### Calculated effective electron mass, effective hole mass and band gap for crystals that contain antimony

Using SIESTA 5.4.2 and PBE, I worked out the effective electron mass, effective hole mass and band gap of 15 crystals that contain antimony. The results are gathered in the table. Unlike the other values, the mean atomic mass comes straight from the chemical formula.

```
crystal       structure  electron mass (mₑ)  mean atomic mass (u)  hole mass (mₑ)  band gap (eV)
Li16Sb2N8O          R-3               0.415                  17.9           0.825          2.554
K3SbS4              R3c               0.779                  45.9           1.751          1.998
Al5SbAs3P3           Cm               0.448                  47.9           0.423          0.402
LaZn2SbO6           R-3               0.400                  48.7           1.649          2.502
Na3SbSe2S2         Fmm2               0.762                  51.6           0.813          1.144
Al6Sb4AsP          C222               0.143                  62.9           0.195          0.926
K2CuSb             Cmcm               0.394                  65.9           1.377          1.115
Al4Sb3As             Cm               0.102                  68.5           0.180          0.782
BiSb3PClO4           Cm               0.251                  70.5           0.700          0.352
Cs2AgSbCl6        Fm-3m               0.361                  70.8           0.438          1.406
Sr2Ca2Sb2O         Imm2               0.219                  73.6           0.260          0.970
Rb2LuYMg8Sb8       C2/m               0.274                  80.2           0.188          0.360
Cs3BiSbBr9         P3m1               0.452                 103.5           1.506          2.325
Cs2AgSbI6         Fm-3m               0.195                 125.7           0.334          0.442
BiSbTe3          Pmc2_1               0.256                 142.7           0.215          0.443
```

Of all the crystals in the table, K3SbS4 has the largest effective hole mass, 1.751 mₑ. The smallest effective hole mass, 0.180 mₑ, belongs to Al4Sb3As. The effective hole mass and the effective electron mass largely move in step: the larger the one, the larger the other, as a rule. The tendency does not hold for LaZn2SbO6 compared with Na3SbSe2S2. Although the effective hole mass of LaZn2SbO6 is larger (1.649 mₑ against 0.813 mₑ), its effective electron mass, 0.400 mₑ, is smaller than the 0.762 mₑ of Na3SbSe2S2. On average, the effective hole mass is 0.266 mₑ for the 3 crystals that contain arsenic and 0.838 mₑ for the rest. Measured band gaps are usually larger than those calculated with PBE.